SIESTA was used to calculate the band gaps of 7 crystals of three elements with vdW-DF-C09, and the results were entered in the table. The crystal structures had been relaxed beforehand with HSE06. Mean atomic masses were taken from the composition given by each formula and were not part of the calculated results.

| crystal | structure | band gap (eV) | mean atomic mass (u) |
|---|---|---|---|
| TiSi3O8 | P3m1 | 4.3 | 21.68 |
| TiSiO4 | P6_3mc | 4.1 | 23.32 |
| Mg2PN3 | Cmc2_1 | 3.8 | 20.27 |
| Ti3SiO8 | P3m1 | 3.5 | 24.97 |
| CsPbBr3 | Pnma | 2.8 | 115.96 |
| CsPbI3 | Pnma | 2.5 | 144.16 |
| AlGaSe2 | I4/mcm | 0.2 | 63.66 |

A higher mean atomic mass mostly went together with a smaller band gap. An exception was TiSi3O8: its mean atomic mass of 21.68 u was higher than the 20.27 u of Mg2PN3, yet its band gap, 4.3 eV, was larger than that of Mg2PN3, 3.8 eV. TiSi3O8 showed the largest band gap in the table (4.3 eV), while the smallest band gap, 0.2 eV, was found for AlGaSe2.